## Results for crystals that contain bismuth: density, minimum optical phonon frequency and minimum direct gap

Calculations with rVV10 in the unnamed plane-wave code gave the density, minimum optical phonon frequency and minimum direct gap of the 11 crystals that contain bismuth listed here.

```
crystal	density (g/cm³)	min. optical phonon at Γ (cm⁻¹)	minimum direct gap (eV)
GeBiSbS4 (R3m)	5.12	41	0.26
GeBi2Sb2Te7 (P-3m1)	6.63	-26	0.27
BiBr (C2/m)	6.75	24	0.35
Ge2BiSbTe5 (P3m1)	6.33	-57	0.46
BiTeBr (Pnma)	6.72	19	1.15
BiS2 (C2/m)	6.05	23	1.21
BiSeBr (Pnma)	6.63	22	1.44
TaPb2BiO6 (Pmm2)	8.63	-128	1.53
NbPb2BiO6 (Pmm2)	7.77	-128	1.54
TaSn2BiO6 (Pmm2)	7.07	-165	1.65
BiBrO (Pnma)	7.45	36	2.75
```

Crystals with a larger minimum direct gap mostly had a higher density as well. BiS2 was an exception when compared with BiBr. Its minimum direct gap was larger, 1.21 eV against 0.35 eV, and yet its density was lower, 6.05 g/cm³ against 6.75 g/cm³. TaSn2BiO6 and TaPb2BiO6 formed a further exception: TaSn2BiO6 had the larger minimum direct gap of the two (1.65 eV against 1.53 eV), yet its density of 7.07 g/cm³ was lower than the 8.63 g/cm³ of TaPb2BiO6. In the phonon table, negative frequencies were used to denote imaginary frequencies. An imaginary frequency indicated that the structure was not stable in the form that was calculated.